Results for crystals that contain sulfur, density and volume per atom

Below, the density and volume per atom of 12 crystals that contain sulfur are shown. These values were obtained from PET-OMat-S calculations in UPET. The mean atomic mass was not calculated here. It is given by the chemical formula alone. Whether each of these crystals can actually be made is not shown by such calculations. Some are known only on paper.

| crystal | density (g/cm³) | mean atomic mass (u) | volume per atom (Å³) |
|---|---|---|---|
| Li3SeS2 (P4/mmm) | 2.8 | 27 | 16.101 |
| Al2S3 (R-3) | 2.8 | 30 | 18.021 |
| InMo6S8 (R-3) | 5.5 | 63 | 18.897 |
| Mn2TeS (P3m1) | 4.2 | 67 | 26.642 |
| Zn3TeSeS (Cm) | 5.0 | 72 | 24.245 |
| Se7S (I4/mmm) | 5.5 | 73 | 22.036 |
| GdS (rock salt) | 7.1 | 95 | 21.989 |
| Cd2HgSeS2 (P3m1) | 5.7 | 95 | 27.642 |
| Ba2SeS (R-3m) | 4.5 | 96 | 35.469 |
| Cd2Hg2SeS3 (Pmm2) | 6.1 | 100 | 27.487 |
| GeSn4Te4S (R3m) | 5.9 | 109 | 30.704 |
| In8Te6SeS (Cmm2) | 5.7 | 112 | 32.505 |

The volume per atom ranges from 16.101 Å³ for Li3SeS2 to 35.469 Å³ for Ba2SeS. Crystals with a higher mean atomic mass mostly have a larger volume per atom as well. This is a tendency, not a strict rule. Against this tendency, the volume per atom of GdS (21.989 Å³) is smaller than that of Mn2TeS (26.642 Å³), although GdS has a higher mean atomic mass (95 u against 67 u).